Calculated values of the volume per atom and maximum atomic spin moment are reported here for 7 crystals that contain manganese. All calculations were carried out in the unnamed code at the r2SCAN+rVV10 level.

```
crystal             volume per atom (Å³)  max. spin moment of an atom (μB)
MnAl (P4/mmm)                       13.3                               2.7
Sr4MnCuO6 (C2/m)                    14.4                               2.9
MnFe2Co4Ni5 (Pmmm)                  10.9                               3.4
Mn2CdReGe2 (Cccm)                   17.6                               3.6
MnCl3 (P3_212)                      23.0                               3.6
Mn2Fe2Ni5Pt (P4mm)                  12.0                               3.7
MgMnW2O8 (P2)                       11.0                               4.2
```

The smallest maximum atomic spin moment was calculated for MnAl and the largest for MgMnW2O8, with values of 2.7 μB and 4.2 μB respectively. No clear relation between the maximum atomic spin moment and the volume per atom is seen in this table.